Mean nearest-neighbour distance and surface energy calculated for films that contain tin

Here the mean nearest-neighbour distance and surface energy of 12 films that contain tin are shown. Each value was calculated in LAMMPS, with rigid-ion Morse as the method.

```
crystal,crystal structure,film,mean nearest-neighbour distance (Å),surface energy (J/m²)
Ba2SnO4(001),I4/mmm,19.9 Å,2.260,0.62
MgSnO3(0001),R-3,9.3 Å,2.004,0.99
GeSnO4(001),I4_1/a,8.2 Å,1.794,0.99
ZnSnO3(001),C2/m,17.7 Å,1.959,1.07
CaSnO3(10-11),R-3,4.5 Å,2.110,1.09
TiSnO4(100),I-4m2,5.7 Å,1.900,1.58
Ca2SnO4(100),Pbam,11.5 Å,2.118,1.69
SrSnO3(001),Pnma,8.7 Å,2.098,1.70
Mg2SnO4(100),Pbam,7.8 Å,1.998,1.72
Sr2ZrSnO6(100),I4/m,8.7 Å,2.120,1.76
SnSiO4(010),Cmmm,15.9 Å,1.829,1.97
SnO2(110),I4_1/amd,5.7 Å,1.932,2.30
```

The smallest mean nearest-neighbour distance in this set, 1.794 Å, belongs to GeSnO4(001), and the largest mean nearest-neighbour distance, 2.260 Å, belongs to Ba2SnO4(001). A clear link between surface energy and mean nearest-neighbour distance is not apparent in this set of crystals.